We calculate the minimum direct gap and mean nearest-neighbour distance of 11 films that contain magnesium with PW91, using SIESTA, and collect the values in the table below.

| crystal | crystal structure | film | minimum direct gap (eV) | mean nearest-neighbour distance (Å) |
|---|---|---|---|---|
| CaMg2Bi2(0001) | P-3m1 | 22.8 Å | 0.5 | 3.0092 |
| Mg2ZnO3(001) | Immm | 9.1 Å | 1.4 | 2.0605 |
| MgZnO2(11-20) | P3m1 | 8.2 Å | 2.2 | 1.9538 |
| Mg2Zn2TeSe3(11-20) | – | 8 Å, Te at the surface | 2.2 | 2.5032 |
| MgZnSe2(11-20) | – | 8 Å, Se at the surface | 2.3 | 2.4832 |
| MgZnTe2(100) | Pmn2_1 | 6.7 Å | 2.5 | 2.6890 |
| MgTe(11-20) | wurtzite | 11.4 Å | 2.7 | 2.7921 |
| Mg2TeSe(11-20) | – | 9 Å, Se at the surface | 2.7 | 2.6220 |
| Mg2TeS(11-20) | – | 9 Å, S at the surface | 2.8 | 2.5290 |
| MgSe(11-20) | wurtzite | 8.4 Å | 2.9 | 2.5595 |
| MgO(001) | rock salt | 8.4 Å | 3.8 | 2.1266 |

Comparing the mean nearest-neighbour distance with the minimum direct gap, we see no consistent pattern in this table.